# Values of band gap, formation energy, density and mean nearest-neighbour distance in crystals that contain aluminium

Below you will find 11 crystals that contain aluminium, each with its band gap, formation energy, density and mean nearest-neighbour distance as calculated in GPAW 26.7.0 with rSCAN.

\begin{tabular}{lrrrr}
\hline
crystal & band gap (eV) & formation energy (eV/atom) & density (g/cm³) & mean nearest-neighbour distance (Å) \\
\hline
AlW (WC type) & 0.00 & 0.00 & 11.35 & 2.76 \\
LiAlSi (half-Heusler) & 0.31 & -0.27 & 1.99 & 2.56 \\
AlIn2SbAs2 (P3m1) & 0.00 & -0.33 & 5.11 & 2.62 \\
ZnAl2SiAs4 (I-42m) & 1.62 & -0.46 & 4.18 & 2.40 \\
AlSe (rock salt) & 0.00 & -0.46 & 4.39 & 2.72 \\
AlAs (wurtzite) & 2.11 & -0.64 & 3.70 & 2.46 \\
Al4AsP3 (Amm2) & 1.67 & -0.74 & 2.72 & 2.38 \\
ScAl2GaN4 (P3m1) & 3.42 & -1.38 & 4.00 & 1.92 \\
ScAlN2 (P4/mmm) & 1.13 & -1.63 & 4.16 & 2.15 \\
AlGaCu2O4 (P-3m1) & 1.62 & -1.88 & 5.69 & 1.89 \\
SrZrAl2O6 (I-42m) & 3.28 & -3.30 & 5.38 & 1.98 \\
\hline
\end{tabular}

With a mean nearest-neighbour distance of 1.92 Å, ScAl2GaN4 is very close to AlGaCu2O4 at 1.89 Å. Even so, the band gap of ScAl2GaN4 is 3.42 eV, clearly apart from the 1.62 eV of AlGaCu2O4. The mean nearest-neighbour distance and the band gap mostly move in opposite directions here, with a larger mean nearest-neighbour distance usually meaning a smaller band gap. Compare AlAs with ScAlN2: the mean nearest-neighbour distance is 2.46 Å for AlAs and 2.15 Å for ScAlN2, so AlAs has the larger mean nearest-neighbour distance. Even so, its band gap of 2.11 eV is larger than the 1.13 eV of ScAlN2.